**Calculated effective electron mass and band gap of crystals that contain aluminium**

For 8 crystals that contain aluminium, the effective electron mass and band gap were calculated with TASK using GPAW 26.7.0, and the results are collected in the table below. Before these calculations, all structures had been relaxed with HSE06. The mean atomic mass is derived from the formula alone and is included for reference.

| crystal | mean atomic mass (u) | electron mass (mₑ) | band gap (eV) |
|---|---|---|---|
| AlCuTe2 (Ama2) | 86 | 0.2 | 0.85 |
| AlAuSe2 (I-42d) | 95 | 0.1 | 1.30 |
| AlGaCu2Se4 (I-4) | 67 | 0.2 | 1.53 |
| AlCd2AgSe4 (I-42m) | 84 | 0.2 | 2.19 |
| AlCuSe2 (I-42d) | 62 | 0.2 | 2.24 |
| AlCd2AgS4 (I-42m) | 61 | 0.3 | 2.75 |
| Ba2TaAlO6 (Fm-3m) | 58 | 0.9 | 4.71 |
| AlN (rock salt) | 20 | 0.3 | 6.61 |

On the whole, the band gap tends to fall as the mean atomic mass rises. AlAuSe2 and AlCuTe2 go against this tendency. AlAuSe2 has the higher mean atomic mass (95 u against 86 u), yet its band gap is larger (1.30 eV against 0.85 eV). Averaged over the 3 crystals that contain copper, the band gap is 1.54 eV. The remaining crystals average 3.51 eV. In terms of band gap, the extremes are AlN (6.61 eV) and AlCuTe2 (0.85 eV).